## Computed effective electron masses for crystals that contain oxygen

The following table gives calculated values of effective electron masses for 10 crystals that contain oxygen. The calculations were carried out in SIESTA at the BLYP level. Before these calculations, the crystal structures had been relaxed with PBEsol. The mean atomic mass is included for comparison. It follows from the formula and is not an outcome of the calculations.

| crystal | structure | electron mass (mₑ) | mean atomic mass (u) |
|---|---|---|---|
| Si2GeO6 | C222 | 1.47 | 25 |
| HfWN2O2 | C2/m | 0.68 | 70 |
| ScInO3 | R32 | 0.37 | 42 |
| CaSc2ZrO6 | R32 | 0.77 | 32 |
| ZrWN2O2 | C2/m | 0.63 | 56 |
| B6O | R-3m | 0.36 | 12 |
| Al2GaInO6 | P-6m2 | 0.28 | 33 |
| SrNb2Pb3O9 | P-3m1 | 0.51 | 69 |
| KLaZr2O6 | Amm2 | 0.74 | 46 |
| KLaTi2O6 | Amm2 | 0.62 | 37 |

No evident connection between the effective electron mass and the mean atomic mass can be read from the table.